For 7 crystals with the rock-salt structure the calculated formation energy, lattice parameter a and maximum zone-centre phonon frequency without LO shift are given below. The calculations used r2SCAN+rVV10 and were run in VASP.

| crystal | formation energy (eV/atom) | a (Å) | max. phonon at Γ, no LO shift (cm⁻¹) |
|---|---|---|---|
| TiN | −2.061 | 4.2319 | 531 |
| HfC | −1.189 | 4.6275 | 427 |
| ZrC | −1.082 | 4.7055 | 411 |
| NbN | −1.081 | 4.4035 | 390 |
| InN | −0.041 | 4.6456 | 297 |
| SnSb | −0.001 | 6.1122 | 79 |
| PbTe | −0.507 | 6.4911 | 41 |

The largest lattice parameter a in the table belongs to PbTe (6.4911 Å), the smallest to TiN (4.2319 Å). There is a tendency for the lattice parameter a to go down as the maximum zone-centre phonon frequency without LO shift goes up, with some exceptions. HfC and NbN go against this tendency. HfC has the higher maximum zone-centre phonon frequency without LO shift (427 cm⁻¹ against 390 cm⁻¹), yet its lattice parameter a is larger (4.6275 Å against 4.4035 Å). Among the 3 crystals that contain nitrogen, the mean lattice parameter a is 4.4270 Å, compared with 5.4841 Å for the remaining ones.